**Calculated volume per atom and formation energy of crystals of four elements**

The table below lists 14 crystals of four elements with their volume per atom and formation energy, all calculated with PBE in VASP.

| crystal | volume per atom (Å³) | formation energy (eV/atom) |
|---|---|---|
| KScSn2O6 (Pmm2) | 14.06 | -1.98 |
| Ba2NaLiP2 (P-62m) | 27.63 | -0.82 |
| Na3VSb2Cl2 (Fmm2) | 27.11 | -0.66 |
| NbW2MoSi8 (P2/m) | 13.91 | -0.41 |
| CoNi2RuSi8 (Cmmm) | 13.65 | -0.39 |
| In2Cu2Te3S (C2) | 28.67 | -0.31 |
| ZrHfTi2Re8 (P3m1) | 16.87 | -0.30 |
| AlGaSbAs (Pc) | 26.73 | -0.27 |
| SnBiSbS4 (I-4m2) | 25.81 | -0.24 |
| Re3MoSb2S4 (Pm) | 18.87 | -0.23 |
| V2Fe12Ni9B6 (Fm-3m) | 9.93 | -0.21 |
| In4SbAsP2 (Pmm2) | 29.57 | -0.18 |
| MnFeNi5Pt (Pmmm) | 11.97 | -0.15 |
| PdPt2Mo3Si3 (P3m1) | 17.60 | -0.02 |

For this set of crystals, knowing the formation energy tells us little about the volume per atom.